In the table that follows, 20 crystals of space group R3m are listed together with their volume per atom and band gap, as calculated with r2SCAN in VASP 6.6.1. The mean atomic mass is included for comparison. It is obtained from the formula rather than from the calculations.

```
crystal,volume per atom (Å³),band gap (eV),mean atomic mass (u)
BiSbS3,24.5,0.51,85
Ti2TaNbN4,10.1,0.00,53
Co3NiRu,11.5,0.00,67
ZnCdTeSe,28.7,1.18,96
KYBr2Cl2,30.5,4.55,60
SrZrO2,19.2,0.52,53
ZrHfPb2O6,14.5,3.52,78
BiSbTe3,33.2,0.00,143
CuGeP2,18.6,0.00,50
Ge4Sn3C,23.8,0.00,82
Mg4Zn3O7,9.5,3.04,29
Ta5V2SiC6,11.4,0.00,79
Ti5AlSiC3,12.8,0.00,33
AlSbPN,18.4,0.23,48
SiGe9,22.6,0.54,68
MgSnBi2,37.3,0.00,140
CsKGe2I6,44.3,1.17,108
InCdAsS,27.1,0.52,84
RbO3F,18.9,2.68,30
SiGeSn2O8,23.4,3.23,39
```

- Of all entries, the volume per atom of CsKGe2I6 is the largest, with 44.3 Å³. The volume per atom of Mg4Zn3O7 is the smallest, with 9.5 Å³.
- The mean atomic mass and the volume per atom are broadly related in the same sense, a higher mean atomic mass usually going with a larger volume per atom.
- Comparison of Ta5V2SiC6 with SiGeSn2O8 shows a departure from this pattern. The mean atomic mass of Ta5V2SiC6 is higher (79 u compared with 39 u), whereas its volume per atom is smaller (11.4 Å³ compared with 23.4 Å³).
- Another deviation is observed for Ti2TaNbN4 and RbO3F. Of the two, the higher mean atomic mass belongs to Ti2TaNbN4, at 53 u against 30 u, whereas the volume per atom of Ti2TaNbN4 is smaller, at 10.1 Å³ against 18.9 Å³.
- A mean volume per atom of 31.7 Å³ is obtained for the 3 crystals that contain bismuth, as compared with 20.3 Å³ for the others.